Calculated band gaps for crystals of space group I-42m that contain oxygen

The band gaps in this table come from PBE calculations in GPAW and cover 8 crystals of space group I-42m that contain oxygen. Before these calculations, the structures had been relaxed with PBEsol. The mean atomic mass needs no calculation and follows directly from each formula.

```
crystal    mean atomic mass (u)  band gap (eV)
CaMgTi2O6                    26          2.390
ScTi2AgO6                    34          1.575
LaLuAl2O6                    46          3.902
GeSn3O8                      46          0.945
LiHf2SbO6                    58          1.843
Hf3TiO8                      59          3.446
NaHf2SbO6                    60          1.888
KHf2SbO6                     61          1.906
```

Of all entries, LaLuAl2O6 has the largest band gap, at 3.902 eV, and GeSn3O8 has the smallest, at 0.945 eV. Between mean atomic mass and band gap there is no clear pattern in this table. In the series LiHf2SbO6 1.843 eV, NaHf2SbO6 1.888 eV, KHf2SbO6 1.906 eV, only one element changes, moving down its group, and the band gap goes up every time.